Crystals of space group I4/mcm: mean nearest-neighbour distance and density

This table holds calculated values of the mean nearest-neighbour distance and density for 11 crystals of space group I4/mcm. The calculations were done in UPET at the PET-OMat-S level. The mean atomic mass follows from the formula and does not depend on the calculations.

```
crystal,mean atomic mass (u),mean nearest-neighbour distance (Å),density (g/cm³)
MgMnO3,25.45,1.96,4.265
CaMnO3,28.60,2.02,4.387
SrMnO3,38.11,2.08,5.425
Fe5SiB2,41.12,2.10,7.045
Ca5Ge3H,46.59,2.57,3.174
BaPdF4,53.29,2.12,4.884
AgGaS2,60.43,2.42,4.867
Mo2B,67.57,2.38,9.176
Mo5Si3,70.50,2.50,8.038
Y5Ni2Bi,96.36,2.94,6.362
GaPt3,163.74,2.66,17.708
```

Crystals with a higher mean atomic mass mostly have a larger mean nearest-neighbour distance as well, although this is a tendency rather than a strict rule. Not every pair follows this. Although Mo2B has a higher mean atomic mass than Ca5Ge3H (67.57 u against 46.59 u), its mean nearest-neighbour distance is smaller (2.38 Å against 2.57 Å).